Calculated formation energy, mean nearest-neighbour distance and minimum direct gap of crystals that contain lutetium

The formation energy, mean nearest-neighbour distance and minimum direct gap given here for 10 crystals that contain lutetium are results of PBEsol calculations run in VASP. Unlike the other columns, the mean atomic mass is not calculated but taken from the formula.

```
crystal         structure  formation energy (eV/atom)  mean atomic mass (u)  mean nearest-neighbour distance (Å)  minimum direct gap (eV)
Rb2LuTlCl6         P4/mmm                      −1.778                  76.3                                2.813                    1.425
Lu2MgS4             I-42d                      −1.868                  71.8                                2.582                    2.297
LuNiP        half-Heusler                      −0.991                  88.2                                2.508                    1.179
LuAgSeO            I4_1md                      −1.502                  94.5                                2.289                    2.006
LuYF6                P2/m                      −4.147                  47.2                                2.216                    6.907
LuY5Ta2O14           C2/m                      −3.485                  54.8                                2.079                    3.469
Lu3TaO7            C222_1                      −3.448                  74.4                                2.074                    3.368
LuScAl2O6           P-6m2                      −2.870                  37.0                                2.037                    2.577
LaLu5Al2O12            Cm                      −3.471                  63.0                                1.977                    4.015
LuScC3N6               Cm                      −0.788                  30.9                                1.408                    2.245
```

Of all entries, Rb2LuTlCl6 has the largest mean nearest-neighbour distance (2.813 Å) and LuScC3N6 the smallest mean nearest-neighbour distance (1.408 Å). In general, the mean nearest-neighbour distance is larger where the mean atomic mass is higher. LuAgSeO and Rb2LuTlCl6 are one exception to this tendency: LuAgSeO has the higher mean atomic mass (94.5 u against 76.3 u), yet its mean nearest-neighbour distance is smaller (2.289 Å against 2.813 Å).